## Crystals of space group I4/mmm that contain arsenic: volume per atom, density and formation energy from calculation

All values of volume per atom, density and formation energy in this table come from MACE-MPA-0 calculations performed with MACE on 10 crystals of space group I4/mmm that contain arsenic.

| crystal | volume per atom (Å³) | density (g/cm³) | formation energy (eV/atom) |
|---|---|---|---|
| SrAg2As2 | 22.74 | 6.62 | -0.472 |
| Sc2In2As3N | 19.98 | 5.80 | -0.508 |
| Cs5Sr2As3 | 42.27 | 4.18 | -0.530 |
| BaFe2As2 | 19.58 | 6.77 | -0.534 |
| Rb5Sr2As3 | 39.46 | 3.48 | -0.534 |
| K5Sr2As3 | 35.85 | 2.76 | -0.575 |
| Na5Sr2As3 | 28.06 | 3.05 | -0.595 |
| SrNi2As2 | 17.95 | 6.57 | -0.664 |
| BaRu2As2 | 22.04 | 7.37 | -0.707 |
| LaPd2As2 | 19.73 | 8.44 | -0.918 |

Among these crystals, Cs5Sr2As3 has the largest volume per atom, 42.27 Å³, and SrNi2As2 the smallest volume per atom, 17.95 Å³. Crystals with a higher density tend to have a smaller volume per atom. Compared with SrNi2As2, BaRu2As2 has a higher density (7.37 g/cm³ vs. 6.57 g/cm³) and still a larger volume per atom (22.04 Å³ vs. 17.95 Å³), contrary to the trend. Because density equals the mean atomic mass divided by the volume per atom, BaRu2As2 can be denser than SrNi2As2 while having the larger volume per atom. Its atoms weigh 98 u on average against 71 u, and this accounts for the difference.